## Calculated mean nearest-neighbour distance and surface energy of films with (100) faces

Ran 10 films with (100) faces in UPET 0.3.1 with PET-OMAD-S+D3(BJ). The table lists the resulting mean nearest-neighbour distance and surface energy.

| crystal | crystal structure | film | mean nearest-neighbour distance (Å) | surface energy (J/m²) |
|---|---|---|---|---|
| AlB2N3(100) | I-4m2 | 8.1 Å | 1.58 | 2.6 |
| InAlN2(100) | Pna2_1 | 8.6 Å | 1.89 | 2.1 |
| Na3VO4(100) | I-42m | 12.5 Å | 1.90 | 1.1 |
| Ga2InN3(100) | Cmc2_1 | 9.9 Å | 1.93 | 2.1 |
| SrCaTi2O6(100) | I-42m | 5.4 Å | 1.94 | 1.4 |
| Sr2MgWO6(100) | I4/m | 5.6 Å | 1.95 | 1.6 |
| HfO2(100) | P4_2/nmc | 7.1 Å | 2.00 | 1.7 |
| Sr2MgB2S6(100) | C2/m | 14.5 Å | 2.08 | 0.8 |
| Ag3PS4(100) | Pmn2_1 | 3.8 Å | 2.16 | 0.8 |
| Zn3Se2S(100) | Cmc2_1 | 5.9 Å | 2.33 | 0.7 |

Where the mean nearest-neighbour distance is larger, the surface energy is mostly lower. Not all pairs follow. For HfO2(100), mean nearest-neighbour distance is 2.00 Å and surface energy is 1.7 J/m². For Na3VO4(100), mean nearest-neighbour distance is 1.90 Å and surface energy is 1.1 J/m². So the larger mean nearest-neighbour distance comes with the higher surface energy here. The mean nearest-neighbour distance of Zn3Se2S(100) is the largest here, 2.33 Å. That of AlB2N3(100) is the smallest, 1.58 Å. InAlN2(100) and Na3VO4(100) have nearly the same mean nearest-neighbour distance (1.89 Å and 1.90 Å). Their surface energies differ clearly: 2.1 J/m² and 1.1 J/m².